Point defects in crystals that contain indium compared by change in volume per atom and distance to the site's neighbours

Values of change in volume per atom and distance to the site's neighbours were computed with PET-OMAD-S in UPET for 10 point defects in crystals that contain indium. They are listed below.

```
crystal,crystal structure,defect,change in volume (%),mean distance to neighbours (Å)
InCuSe2,I-42d,25% Sb,2.3,2.763
GaInSb2,P3m1,5.56% Se,-0.4,2.700
La2Al3In,Pmm2,16.7% Zn,-0.4,2.687
GaInSbP,P3m1,"Si-doped, +2% biaxial strain in the (0001) plane, cell of 36 atoms",0.3,2.568
GaInAs2,Cm,16.7% S,-0.3,2.555
InP,zinc blende,6.25% Sn,0.1,2.533
AlGaInAs3,P3m1,11.1% Zn,-0.1,2.464
InTlP2,Cm,"Ge-doped, −2% biaxial strain in the (11-20) plane, cell of 36 atoms",-0.5,2.385
Ga4InP5,R3m,25% Zn,-0.7,2.363
Ga5InBAs7,R3m,20% Be,-3.9,2.309
```

InCuSe2 with 25% Sb has the largest change in volume per atom (2.3 %) and Ga5InBAs7 with 20% Be the smallest (-3.9 %). The distance to the site's neighbours and the change in volume per atom tend to increase together: crystals with a larger distance to the site's neighbours mostly have a larger change in volume per atom. One exception is GaInSb2 with 5.56% Se. Its distance to the site's neighbours is larger than that of InP with 6.25% Sn (2.700 Å against 2.533 Å), but its change in volume per atom, -0.4 %, is smaller than that of InP with 6.25% Sn, 0.1 %. The same kind of exception occurs for La2Al3In with 16.7% Zn and AlGaInAs3 with 11.1% Zn. Although La2Al3In with 16.7% Zn has the larger distance to the site's neighbours of the two (2.687 Å against 2.464 Å), its change in volume per atom is smaller: -0.4 % against -0.1 %. Averaged over the 3 crystals that contain arsenic, the change in volume per atom is -1.4 %, compared with 0.1 % for the remaining crystals.